Calculated band gap, lattice parameter c and mean nearest-neighbour distance of crystals of space group P6_3mc

The table below lists the band gap, lattice parameter c and mean nearest-neighbour distance of 9 crystals of space group P6_3mc, as calculated with revPBE in SIESTA 5.4.2.

| crystal | band gap (eV) | c (Å) | mean nearest-neighbour distance (Å) |
|---|---|---|---|
| TiSiC2 | 1.25 | 10.80 | 1.96 |
| NbSiC2 | 0.00 | 11.21 | 1.98 |
| PbS | 0.67 | 7.63 | 2.92 |
| TaSiC2 | 0.00 | 11.17 | 1.98 |
| VGaC2 | 0.43 | 10.56 | 1.93 |
| HfSiC2 | 1.12 | 11.24 | 1.99 |
| ZrSiC2 | 0.93 | 11.34 | 2.00 |
| HfGeO4 | 4.64 | 9.91 | 1.80 |
| Ti3NbO8 | 0.00 | 9.41 | 1.97 |

Within this set of crystals, the mean nearest-neighbour distance gives no reliable indication of the band gap. Along TiSiC2 1.25 eV, ZrSiC2 0.93 eV, HfSiC2 1.12 eV, where a single element descends its group, the band gap rises at some steps and falls at others.

With revPBE, calculated band gaps usually fall below the measured values.